# Crystals that contain tantalum compared by formation energy, effective hole mass and mean nearest-neighbour distance

For 14 crystals that contain tantalum, the formation energy, effective hole mass and mean nearest-neighbour distance below were calculated with LAK in VASP 6.6.1.

| crystal | structure | formation energy (eV/atom) | hole mass (mₑ) | mean nearest-neighbour distance (Å) |
|---|---|---|---|---|
| Li2TaNbO6 | R3 | -2.8612 | 2.1 | 1.961 |
| ScTaO4 | Cmmm | -3.5341 | 2.1 | 2.010 |
| ScTaO4 | P-4m2 | -3.4135 | 1.3 | 2.026 |
| YTaO4 | Cmmm | -3.5205 | 2.3 | 2.036 |
| LuTaO4 | P-4m2 | -3.3990 | 1.5 | 2.067 |
| TaAlPb2O6 | P4/mmm | -2.5509 | 0.6 | 2.099 |
| TaSn2BiO6 | R-3 | -1.9059 | 0.6 | 2.113 |
| Sr2TaBiO6 | R-3 | -2.8248 | 0.5 | 2.145 |
| Ba2TaAlO6 | P4/mmm | -3.2816 | 1.5 | 2.149 |
| LaTaO4 | P-4m2 | -3.2663 | 4.3 | 2.164 |
| LiTaCu2Se4 | P-42m | -0.8198 | 0.9 | 2.476 |
| TaRuP | half-Heusler | -0.5939 | 0.6 | 2.544 |
| TaRuAs | half-Heusler | -0.5273 | 0.6 | 2.596 |
| TaRuBi | half-Heusler | 0.0133 | 0.7 | 2.751 |

Of these, LaTaO4 has the largest effective hole mass (4.3 mₑ) and Sr2TaBiO6 the smallest effective hole mass (0.5 mₑ). Crystals with a larger effective hole mass mostly have a lower formation energy. Compare TaRuBi and Sr2TaBiO6: TaRuBi has the larger effective hole mass (0.7 mₑ, 0.5 mₑ), but the higher formation energy (0.0133 eV/atom, -2.8248 eV/atom). The 3 crystals that contain bismuth have a mean effective hole mass of 0.6 mₑ, the others one of 1.6 mₑ.